The following gap between filled and empty levels, maximum atomic spin moment, distance to the site's neighbours and change in volume per atom of 8 point defects in crystals that contain oxygen were calculated with VASP at the PBEsol level.

| crystal | crystal structure | defect | gap between filled and empty levels (eV) | max. spin moment of an atom (μB) | mean distance to neighbours (Å) | change in volume (%) |
|---|---|---|---|---|---|---|
| TaPO5 | C2/c | Sn-doped, cell of 28 atoms | 0.000 | 0.097 | 1.9297 | 3.78 |
| SiO2 | P6_322 | Br-doped, cell of 36 atoms | 0.650 | 0.171 | 2.4475 | 1.75 |
| GeO2 | P3_221 | 16.7% Bi | 0.213 | 0.254 | 2.1332 | 6.46 |
| Mg2ZnO3 | P-6m2 | Au-doped, cell of 48 atoms | 0.335 | 0.424 | 2.2823 | 1.50 |
| HfSnO4 | Pmn2_1 | 12.5% N | 0.277 | 0.542 | 2.1417 | 1.43 |
| GeNi2O4 | spinel | Ga-doped, cell of 28 atoms | 0.000 | 1.489 | 1.8799 | −0.26 |
| Sr2NiWO6 | I4/m | Fe-doped, cell of 40 atoms | 0.207 | 1.563 | 1.9550 | −1.27 |
| MnWO4 | P2/c | Mo-doped, cell of 24 atoms | 0.219 | 4.273 | 1.9584 | −0.75 |

Where the gap between filled and empty levels is larger, the distance to the site's neighbours is mostly larger too. The tendency does not hold for Mo-doped MnWO4 and GeO2 with 16.7% Bi. With a larger gap between filled and empty levels (0.219 eV against 0.213 eV), Mo-doped MnWO4 still has a smaller distance to the site's neighbours (1.9584 Å against 2.1332 Å).